# Table of mean nearest-neighbour distance and density for crystals of three elements

We calculated the mean nearest-neighbour distance and density of 9 crystals of three elements with MACE-MPA-0 in MACE. The results are collected in the table.

```
crystal   structure  mean nearest-neighbour distance (Å)  density (g/cm³)
Hf3TiSe8       Pmm2                               2.5783              5.5
GeP2Se4       I-4m2                               2.5714              4.9
HgCdTe2      P6_3mc                               2.8791              6.4
Hf4NbN5      I4/mmm                               2.2257             12.6
Si4Ge3C        Amm2                               2.1750              3.8
TaNb3P4        Pmmm                               2.4618              8.0
MgGaIn2       I-4m2                               3.1752              5.8
ZrTa2C3        Immm                               2.2435             11.6
K2Sn2O3        R-3m                               2.3591              3.8
```

A plot of the mean nearest-neighbour distance against the density would show no clear trend for this set.